The table lists the density of states near the Fermi level, change in volume per atom and substitution energy of 6 phosphorus-doped crystals, which we calculate with LDA in the unnamed plane-wave code.

<table>
<tr><th>crystal</th><th>crystal structure</th><th>defect</th><th>DOS within 0.4 eV of the Fermi level (states/eV per atom)</th><th>change in volume (%)</th><th>substitution energy (eV)</th></tr>
<tr><td>Co2B</td><td>I4/mcm</td><td>P-doped, cell of 24 atoms</td><td>1.116</td><td>2.8</td><td>−0.177</td></tr>
<tr><td>Si3Ge4Sn</td><td>P3m1</td><td>P-doped, cell of 32 atoms</td><td>0.137</td><td>−0.5</td><td>−0.081</td></tr>
<tr><td>NbSiC2</td><td>P6_3mc</td><td>P-doped, cell of 32 atoms</td><td>0.401</td><td>2.2</td><td>0.173</td></tr>
<tr><td>TaCr3CN3</td><td>P3m1</td><td>P-doped, cell of 32 atoms</td><td>0.481</td><td>3.1</td><td>0.562</td></tr>
<tr><td>Ba2IrO4</td><td>I4/mmm</td><td>P-doped, cell of 35 atoms</td><td>0.490</td><td>3.2</td><td>5.154</td></tr>
<tr><td>ZrHfAs3Se</td><td>Cmm2</td><td>P-doped, +3% biaxial strain in the (110) plane, cell of 24 atoms</td><td>0.232</td><td>−0.3</td><td>−0.004</td></tr>
</table>

Crystals with a larger change in volume per atom mostly have a higher density of states near the Fermi level as well. An exception is P-doped TaCr3CN3, whose change in volume per atom of 3.1 % is larger than that of P-doped Co2B (2.8 %), while its density of states near the Fermi level, 0.481 states/eV per atom, is lower than that of P-doped Co2B, 1.116 states/eV per atom. P-doped Co2B shows the highest density of states near the Fermi level in the table (1.116 states/eV per atom), while P-doped Si3Ge4Sn shows the lowest (0.137 states/eV per atom). Each defect is neutral, and its energy counts atoms exchanged with the pure elements.